A table of ionisation energy, minimum direct gap and electron affinity for films with (11-20) faces that contain tellurium

We calculated the ionisation energy, minimum direct gap and electron affinity of 7 films with (11-20) faces that contain tellurium with AM05 in SIESTA and list the results below.

| crystal | crystal structure | film | ionisation energy (eV) | minimum direct gap (eV) | electron affinity (eV) |
|---|---|---|---|---|---|
| Cd3Hg3Te2S4(11-20) | – | 7 Å, S at the surface | 5.517 | 0.8 | 4.764 |
| Cd3Hg3Te2Se4(11-20) | – | 7 Å, Se at the surface | 5.447 | 1.0 | 4.472 |
| CdHgTeSe(11-20) | R3m | 8.9 Å | 5.236 | 1.1 | 4.168 |
| HgCdTe2(11-20) | P3m1 | 9.2 Å | 5.146 | 1.5 | 3.681 |
| Hg2TeS(11-20) | R3m | 4.4 Å | 5.201 | 1.7 | 3.460 |
| ZnTe(11-20) | wurtzite | 6.4 Å | 5.360 | 2.6 | 3.035 |
| SrMgTeSe(11-20) | R3m | 6.5 Å | 4.046 | 2.1 | 2.001 |

Ordered by electron affinity, the crystals fall roughly into the same order of ionisation energy. Compared with ZnTe(11-20), HgCdTe2(11-20) has a larger electron affinity (3.681 eV against 3.035 eV) but a lower ionisation energy (5.146 eV against 5.360 eV), contrary to the trend.